Calculated minimum direct gaps of crystals that contain cadmium

The table below lists the minimum direct gaps of 12 crystals that contain cadmium, calculated with PBEsol in GPAW. The mean atomic mass is derived from the formula alone and is included for reference.

```
crystal,mean atomic mass (u),minimum direct gap (eV)
CdHgS2 (P6_3mc),94.3,0.2
In2CdSe4 (spinel),94.0,0.3
ZnCdBi4Se8 (C2),117.5,0.4
CdPb4SeS4 (Cm),114.8,0.7
CdSnTe2 (P-4m2),121.6,0.7
Cd4SnS6 (Cc),69.2,1.1
Zn5CdS6 (P3m1),52.6,1.6
Mg5Cd3Te8 (P222),92.5,1.6
Al2CdSe4 (I-4),68.9,2.0
NaCdHBr2 (Pmmm),59.2,2.4
Na2CdCl4 (Pbam),42.9,3.7
Mg3CdF8 (Pmmm),28.1,5.0
```

Of the crystals listed, Mg3CdF8 has the largest minimum direct gap (5.0 eV) and CdHgS2 the smallest (0.2 eV). Sorting the table by mean atomic mass shows the minimum direct gap generally decreasing, with some exceptions. The tendency does not hold for CdSnTe2 and CdHgS2. The mean atomic mass is 121.6 u for CdSnTe2 and 94.3 u for CdHgS2, while the minimum direct gap is 0.7 eV and 0.2 eV respectively, so the minimum direct gap of CdSnTe2 is larger.